The table lists the formation energy, effective electron mass, density and band gap of 11 crystals of space group P31c, calculated with PBEsol in VASP.

<table>
<tr><th>crystal</th><th>formation energy (eV/atom)</th><th>electron mass (mₑ)</th><th>density (g/cm³)</th><th>band gap (eV)</th></tr>
<tr><td>Sn3N4</td><td>0.1873</td><td>0.096</td><td>5.79</td><td>0.294</td></tr>
<tr><td>Mg3SiGe2N6</td><td>−0.6573</td><td>0.187</td><td>3.94</td><td>0.533</td></tr>
<tr><td>Ge3N4</td><td>−0.2110</td><td>0.255</td><td>5.22</td><td>2.238</td></tr>
<tr><td>AlGa2Ag3S6</td><td>−0.5169</td><td>0.326</td><td>5.19</td><td>0.980</td></tr>
<tr><td>Si3Ge3N8</td><td>−0.7373</td><td>0.370</td><td>4.31</td><td>3.537</td></tr>
<tr><td>KAlGeO4</td><td>−2.3362</td><td>0.453</td><td>3.13</td><td>3.800</td></tr>
<tr><td>KAlSnO4</td><td>−2.1405</td><td>0.456</td><td>3.39</td><td>2.678</td></tr>
<tr><td>KAlSiO4</td><td>−2.8586</td><td>0.483</td><td>2.59</td><td>4.524</td></tr>
<tr><td>Si3N4</td><td>−1.2611</td><td>0.689</td><td>3.16</td><td>4.543</td></tr>
<tr><td>Zr3Si3N8</td><td>−1.2567</td><td>1.540</td><td>4.14</td><td>2.013</td></tr>
<tr><td>Hf3Si3N8</td><td>−1.3227</td><td>1.606</td><td>6.55</td><td>2.294</td></tr>
</table>

The density ranges from 2.59 g/cm³ for KAlSiO4 to 6.55 g/cm³ for Hf3Si3N8. As a rule, a higher formation energy goes with a higher density in this table. Compare Mg3SiGe2N6 and Hf3Si3N8: the formation energy is −0.6573 eV/atom against −1.3227 eV/atom, the density 3.94 g/cm³ against 6.55 g/cm³, so Mg3SiGe2N6 combines a higher formation energy with a density that is lower. Averaged over the 3 crystals that contain potassium, the density is 3.04 g/cm³. The remaining crystals average 4.79 g/cm³. Moving one element down its group gives KAlSiO4 2.59 g/cm³, KAlGeO4 3.13 g/cm³, KAlSnO4 3.39 g/cm³. The density rises throughout.

Some of these crystals exist only on paper, and calculations of this kind cannot show whether all of them can be made.